Table of crystals of space group I-4 with their band gaps

Here are 19 crystals of space group I-4 with their band gaps. The values come from HSE06@PBE calculations run in GPAW. Structural relaxation was done separately, with r2SCAN, before any of these values were calculated. The mean atomic mass is taken from the formula, not from any of the calculations.

\begin{tabular}{lrr}
\hline
crystal & mean atomic mass (u) & band gap (eV) \\
\hline
NaLaZrHfO6 & 53 & 5.883 \\
LaHf2TaO8 & 67 & 5.860 \\
LiLaZrHfO6 & 51 & 5.783 \\
KLaZrHfO6 & 54 & 5.778 \\
Hf2NbGaO8 & 54 & 5.073 \\
BaSrCaWO6 & 54 & 4.857 \\
LiH2N & 6 & 4.795 \\
HfSiGeSnO8 & 44 & 4.520 \\
HfGe2SnO8 & 48 & 4.244 \\
ZrSi4GeN8 & 28 & 3.820 \\
SiGeS4 & 38 & 3.526 \\
SrCaGaSbO6 & 42 & 3.501 \\
ZnGa2S4 & 48 & 3.473 \\
Na2HgI4 & 108 & 3.223 \\
HfGe5N8 & 47 & 2.752 \\
AlGaCdSe4 & 75 & 2.498 \\
ZnGa2Se4 & 74 & 2.395 \\
Zn4HgTe5 & 110 & 1.577 \\
Si9C & 26 & 1.342 \\
\hline
\end{tabular}

At the top end for band gap is NaLaZrHfO6 with 5.883 eV. At the bottom is Si9C with 1.342 eV. Comparing the band gap with the mean atomic mass across the table, there is no clear pattern. Compare BaSrCaWO6 (band gap 4.857 eV, mean atomic mass 54 u) with LiH2N (band gap 4.795 eV, mean atomic mass 6 u): close in the first, clearly apart in the second.